For 7 crystals of two elements, static permittivity, minimum direct gap, volume per atom and electronic permittivity were calculated with r2SCAN using the unnamed plane-wave code. The results are given below.

| crystal | structure | static relative permittivity | minimum direct gap (eV) | volume per atom (Å³) | electronic relative permittivity |
|---|---|---|---|---|---|
| AlN | zinc blende | 8 | 4.8 | 10.43 | 4.3 |
| In2O3 | Ia-3 | 11 | 1.7 | 13.10 | 4.3 |
| AgI | zinc blende | 7 | 1.8 | 35.58 | 4.6 |
| CN | Pnnm | 7 | 5.0 | 6.15 | 5.1 |
| AgBr | rock salt | 12 | 3.2 | 24.20 | 5.2 |
| ScN | zinc blende | 12 | 2.8 | 14.45 | 6.1 |
| SiC | wurtzite | 10 | 4.5 | 10.34 | 6.6 |

The largest volume per atom in the table belongs to AgI (35.58 Å³), the smallest to CN (6.15 Å³). The data show a tendency for minimum direct gap to decrease as volume per atom increases: entries with a larger volume per atom mostly have a smaller minimum direct gap. AgBr and In2O3 do not follow this tendency. AgBr has the larger volume per atom (24.20 Å³ against 13.10 Å³), but its minimum direct gap is larger (3.2 eV against 1.7 eV). Of the crystals listed, 3 contain nitrogen. Their mean volume per atom is 10.34 Å³, against 20.80 Å³ for the others.